For 18 crystals that contain manganese we calculated the maximum atomic spin moments with r2SCAN in VASP, and the results are gathered in the table below. Structure relaxation was done separately with PBE+U before the calculations shown here. The mean atomic mass is not a result of the calculations but follows directly from the chemical formula. These results say nothing about whether every crystal listed here can be synthesised, and some are known only from calculations.

| crystal | mean atomic mass (u) | max. spin moment of an atom (μB) |
|---|---|---|
| MnNiB3O7 (Cmme) | 22 | 4.63 |
| MgMn2F8 (I422) | 26 | 3.76 |
| LiMnCoF6 (P321) | 26 | 3.81 |
| Ca4Mn3O10 (I4/mmm) | 29 | 2.73 |
| LiMnAsO4 (Pnma) | 29 | 4.57 |
| Mn9Co3O16 (P-4m2) | 33 | 4.40 |
| YMn3CuO8 (P3m1) | 34 | 2.97 |
| MnFeAgF6 (P321) | 37 | 4.58 |
| Y2VMnO6 (P2_1/c) | 38 | 3.85 |
| ZrMnZnO4 (P4_322) | 39 | 4.49 |
| Rb2K2Mn2O5 (P2_1/c) | 40 | 3.73 |
| Rb4Mn3ZnF12 (Im-3m) | 40 | 4.62 |
| Rb4MnNi3F12 (R-3m) | 40 | 4.57 |
| Mn2CuAgO4 (P6_3/mmc) | 43 | 3.93 |
| Ta2Mn4O9 (P-3c1) | 48 | 4.52 |
| Sr3MnPtO6 (R-3c) | 55 | 4.49 |
| Ba3MnRuO7 (I4mm) | 57 | 3.43 |
| MnBi2O4 (P4/ncc) | 77 | 4.36 |

We could not find any clear connection between the maximum atomic spin moment and the mean atomic mass in these crystals. Mn9Co3O16 and MnBi2O4 have nearly the same maximum atomic spin moment, 4.40 μB and 4.36 μB, yet their mean atomic mass differs clearly, at 33 u and 77 u. MnNiB3O7 shows the largest maximum atomic spin moment in this set, 4.63 μB, and Ca4Mn3O10 the smallest, 2.73 μB.